For 7 point defects in crystals that contain cobalt I calculated the maximum atomic spin moment and density of states near the Fermi level with r2SCAN, using VASP 6.6.1, and collected the results in the table below.

```
crystal   crystal structure                                            defect  max. spin moment of an atom (μB)  DOS within 0.4 eV of the Fermi level (states/eV per atom)
TaCo2           cubic Laves                         W-doped, cell of 24 atoms                               1.5                                                      1.039
Co2Ir                 P-3m1  25% Ni, −0.8% biaxial strain in the (0001) plane                               1.9                                                      0.927
CoPt                 P4/mmm                        Al-doped, cell of 32 atoms                               2.2                                                      0.766
Co                      fcc                        Cd-doped, cell of 27 atoms                               1.9                                                      0.708
Co3Si2                P-6m2        Si vacancy (8-fold site), cell of 29 atoms                               1.6                                                      0.681
Fe9CoPt2               P2/m                      Pt vacancy, cell of 23 atoms                               3.1                                                      0.512
Mn2GaCo               F-43m                        Ge-doped, cell of 32 atoms                               3.7                                                      0.359
```

The density of states near the Fermi level ranges from 0.359 states/eV per atom for Ge-doped Mn2GaCo up to 1.039 states/eV per atom for W-doped TaCo2. As a rough rule, crystals with a higher density of states near the Fermi level here tend to have a smaller maximum atomic spin moment, though not in every case. Al-doped CoPt and the Si vacancy in Co3Si2 go against the trend. The density of states near the Fermi level is higher for Al-doped CoPt (0.766 states/eV per atom versus 0.681 states/eV per atom), but the maximum atomic spin moment of Al-doped CoPt (2.2 μB) is larger than that of the Si vacancy in Co3Si2 (1.6 μB).